## Calculated values of minimum direct gaps for crystals that contain oxygen

I ran PBE0 calculations in VASP 6.6.1 for 16 crystals that contain oxygen, and the table gives the minimum direct gaps that came out of them. The crystal structures used here had already been relaxed with PBEsol. I did not calculate the mean atomic mass. It comes directly from the chemical formula.

| crystal | structure | minimum direct gap (eV) | mean atomic mass (u) |
|---|---|---|---|
| Li2TiO3 | Immm | 4.61 | 18.3 |
| Mg3Ti2O7 | Cmc2_1 | 5.26 | 23.4 |
| Na2NbPO6 | R32 | 4.71 | 26.6 |
| YScAl2O6 | P-3m1 | 6.73 | 28.4 |
| LaScAl2O6 | Imm2 | 6.25 | 33.4 |
| SrTiO3 | P4mm | 4.44 | 36.7 |
| VInO4 | I4_1/a | 4.00 | 38.3 |
| La2ScAlO6 | P4/mmm | 5.10 | 44.6 |
| K2TaNbO6 | Fm-3m | 3.84 | 44.8 |
| Ba2ZrTiO6 | Fm-3m | 4.56 | 51.0 |
| CuAgO | Cmcm | 3.30 | 62.5 |
| BaCaHf2O6 | Pmm2 | 6.11 | 63.0 |
| La2LuYO6 | P3m1 | 5.92 | 63.8 |
| HfCdO3 | Pnma | 4.92 | 67.8 |
| HfSnPb2O6 | R3m | 5.15 | 80.8 |
| ZrPbBi2O6 | Pmm2 | 2.81 | 81.2 |

The mean atomic mass and the minimum direct gap do not appear to be related in any clear way here. Of the crystals in the table, 3 contain aluminium. Their mean minimum direct gap is 6.03 eV, while the others average 4.59 eV.

Keep in mind that some of these crystals exist only on paper, and that these calculations do not show whether all of them can be made.